## Crystals that contain tin and their calculated volumes per atom

For 9 crystals that contain tin we calculated the volumes per atom with r2SCAN+SOC, using the unnamed code, and the results are collected in the table below. The mean atomic mass needs no calculation, as it follows from the formula alone.

```
crystal           mean atomic mass (u)  volume per atom (Å³)
Si2SnO6 (C222)                      30                16.115
Ge2SnN4 (Pm)                        46                13.602
InAuSn2 (P-3m1)                    137                26.242
ZnAg2SnS4 (I-4)                     66                22.963
InNi6Sn (P-6m2)                     73                12.563
LiInAuSn (F-43m)                   109                20.300
Ge2Sn3C (P3m1)                      86                24.372
SnPbTe2 (R-3m)                     145                33.478
Cu2AgSn3 (R-3c)                     99                20.134
```

Of all the crystals listed, SnPbTe2 has the largest volume per atom (33.478 Å³) and InNi6Sn the smallest (12.563 Å³). As a rule, though not in every case, the crystals with a larger volume per atom are also those with a higher mean atomic mass. Si2SnO6 and InNi6Sn go against this tendency: with a volume per atom of 16.115 Å³, Si2SnO6 exceeds InNi6Sn (12.563 Å³) in this respect, yet its mean atomic mass, 30 u, is lower than that of InNi6Sn, 73 u.